All entries in the table below, the distance to the site's neighbours, change in volume per atom and gap between filled and empty levels of 10 point defects in crystals that contain carbon, are results of calculations with HSE06 performed in VASP.

```
crystal,crystal structure,defect,mean distance to neighbours (Å),change in volume (%),gap between filled and empty levels (eV)
AgCSN,Pnnm,25% Se,1.811,3.01,3.27
CuCSN,R3m,"Te-doped, cell of 32 atoms",2.023,4.27,3.19
Al4CO4,Cmc2_1,12.5% S,2.189,5.27,3.02
Mg2C3,Pnnm,16.7% O,1.992,1.35,1.76
SiC2N4,Pn-3m,"Ga-doped, cell of 56 atoms",1.680,0.74,1.17
SiC,P6_3mc,25% Ni,1.918,0.03,0.00
C,diamond,"Co-doped, cell of 54 atoms",1.737,2.56,0.00
Si2PbC3,P3m1,5.56% B,1.987,0.74,0.00
Mg2C,antifluorite,"Ga-doped, cell of 24 atoms",2.276,-0.96,0.00
Al6C3N2,R-3m,"P-doped, cell of 44 atoms",2.187,2.64,0.00
```

As a rule, crystals with a larger change in volume per atom also tend to have a larger gap between filled and empty levels, though the tendency is not strict. The tendency breaks down for P-doped Al6C3N2 and Ga-doped SiC2N4: P-doped Al6C3N2 has the larger change in volume per atom of the two (2.64 % against 0.74 %), yet its gap between filled and empty levels (0.00 eV) is smaller than that of Ga-doped SiC2N4 (1.17 eV). The pair of Al4CO4 with 12.5% S and AgCSN with 25% Se also runs against the trend. The change in volume per atom of Al4CO4 with 12.5% S is larger, at 5.27 % compared with 3.01 % for AgCSN with 25% Se, but its gap between filled and empty levels of 3.02 eV is smaller than the 3.27 eV found for AgCSN with 25% Se.